# Point defects in crystals that contain bismuth: distance to the site's neighbours and change in volume per atom

In this section we compare 7 point defects in crystals that contain bismuth. With r2SCAN+D4 in VASP, we calculate their distance to the site's neighbours and change in volume per atom, which the table lists.

```
crystal	crystal structure	defect	mean distance to neighbours (Å)	change in volume (%)
BiSbTe2Se	R3m	25% As	2.989	-2.22
Ba2Ag2BiP	P-6m2	25% Cs	3.944	5.33
Bi3Se4	R-3m	25% S	2.978	-2.90
Li3Bi	Fm-3m	Te-doped, cell of 32 atoms	2.914	0.51
Bi2Te2Se	P2/m	25% I	3.397	2.52
Bi2Se3	R-3m	16.7% Cl	3.172	1.75
Bi2Sb2Te5Se	Cm	Br-doped, cell of 30 atoms	3.108	-0.30
```

Of all the crystals here, Ba2Ag2BiP with 25% Cs shows the largest distance to the site's neighbours, at 3.944 Å, while Te-doped Li3Bi shows the smallest distance to the site's neighbours, at 2.914 Å. The change in volume per atom and the distance to the site's neighbours mostly rise together: a larger change in volume per atom usually comes with a larger distance to the site's neighbours. Compared with BiSbTe2Se with 25% As, Te-doped Li3Bi goes against the trend. It has a larger change in volume per atom, 0.51 % instead of −2.22 %, and still its distance to the site's neighbours of 2.914 Å is smaller than the 2.989 Å of BiSbTe2Se with 25% As.